The electron affinity, band gap and surface energy of films that contain gallium

For a first look at films that contain gallium, the table shows the electron affinity, band gap and surface energy of 8 of them, as calculated with PBEsol in VASP 6.6.1.

```
crystal           crystal structure    film  electron affinity (eV)  band gap (eV)  surface energy (J/m²)
GaInS2(100)                  Pmn2_1   7.5 Å                     4.5          1.389                   0.54
GaSb(110)               zinc blende   8.6 Å                     4.0          0.485                   0.56
GaBP2(11-20)                   P3m1   7.0 Å                     4.3          0.891                   0.62
Al2Ga3As5(11-20)                R3m   6.0 Å                     5.0          0.156                   0.78
Al4GaP5(100)                   Imm2   3.9 Å                     3.8          2.123                   0.79
Al4GaAs5(010)                  Imm2  10.1 Å                     4.5          0.706                   0.81
Al2GaAs2P(100)                 Imm2   9.9 Å                     4.6          0.707                   0.83
AlGa2N3(010)                   Immm   4.2 Å                     3.2          1.416                   1.17
```

Of all the crystals in the table, AlGa2N3(010) has the highest surface energy, 1.17 J/m², and GaInS2(100) has the lowest, 0.54 J/m². If you compare the band gap with the surface energy, no clear pattern shows up in this table.